Mean nearest-neighbour distance and elastic constant C33 of crystals of three elements, as calculated

The table below lists 12 crystals of three elements with their mean nearest-neighbour distance and elastic constant C33. All of these values come from PET-MAD-S 1.6 calculations run in UPET.

| crystal | structure | mean nearest-neighbour distance (Å) | C33 (GPa) |
|---|---|---|---|
| NaSnSb | P6_3mc | 3.022 | 29.6 |
| SiGeSn6 | P-4m2 | 2.710 | 64.7 |
| CdPbP2 | R3m | 2.570 | 92.6 |
| Pb2IN | R-3m | 2.832 | 92.8 |
| GaInSb2 | P3m1 | 2.706 | 95.4 |
| V2Se8I | I422 | 2.473 | 106.9 |
| Cu5SeS4 | R3m | 2.241 | 135.2 |
| YAgGe | P-62m | 2.814 | 145.0 |
| Ti3Al2W | P4/mmm | 2.739 | 178.5 |
| Hf4AlN3 | P6_3/mmc | 2.331 | 278.3 |
| Ta5MoC6 | P-3m1 | 2.217 | 382.1 |
| HfMoC | P31m | 2.174 | 382.1 |

As a rough pattern, crystals with a larger mean nearest-neighbour distance tend to have a lower elastic constant C33, though not every pair follows it. One pair that breaks the pattern is YAgGe and CdPbP2. The mean nearest-neighbour distance of YAgGe is 2.814 Å and that of CdPbP2 is 2.570 Å, yet the elastic constant C33 of YAgGe, 145.0 GPa, is higher than the 92.6 GPa of CdPbP2. Comparing Ti3Al2W with V2Se8I likewise goes against the trend. With 2.739 Å, Ti3Al2W has a larger mean nearest-neighbour distance than V2Se8I at 2.473 Å, but Ti3Al2W ends up with an elastic constant C33 of 178.5 GPa, which is higher than the 106.9 GPa we get for V2Se8I. Of all the crystals here, NaSnSb has the largest mean nearest-neighbour distance, at 3.022 Å, and HfMoC has the smallest, at 2.174 Å. Cu5SeS4 and Ta5MoC6 have nearly the same mean nearest-neighbour distance, 2.241 Å and 2.217 Å, but their elastic constant C33 differs clearly: 135.2 GPa against 382.1 GPa.